Using revPBE in SIESTA 5.4.2, the mean nearest-neighbour distance and density were calculated for 7 crystals that contain gold, and these values make up the table below.

| crystal | structure | mean nearest-neighbour distance (Å) | density (g/cm³) |
|---|---|---|---|
| AuBiTeSe | R3m | 2.9544 | 9.2 |
| Mg2NiAu | P4/mmm | 2.7855 | 7.6 |
| Ni3CuAu2Sn6 | P-3m1 | 2.6424 | 9.4 |
| Na2YAuBr6 | Fm-3m | 3.0218 | 3.8 |
| Ni2AuBi | Heusler | 2.7583 | 13.4 |
| Y2MgNiAu | Cmmm | 2.8552 | 6.8 |
| CuAu2Pd3Sn6 | P-3m1 | 2.7831 | 9.3 |

At 3.0218 Å, the mean nearest-neighbour distance of Na2YAuBr6 is the largest in the table, whereas Ni3CuAu2Sn6 has the smallest mean nearest-neighbour distance, with 2.6424 Å. The density and the mean nearest-neighbour distance appear to be inversely linked, since a higher density generally comes with a smaller mean nearest-neighbour distance in this set. One exception can be seen when comparing AuBiTeSe with Mg2NiAu. Although AuBiTeSe has the higher density (9.2 g/cm³ against 7.6 g/cm³), its mean nearest-neighbour distance of 2.9544 Å is larger than that of Mg2NiAu, which is 2.7855 Å.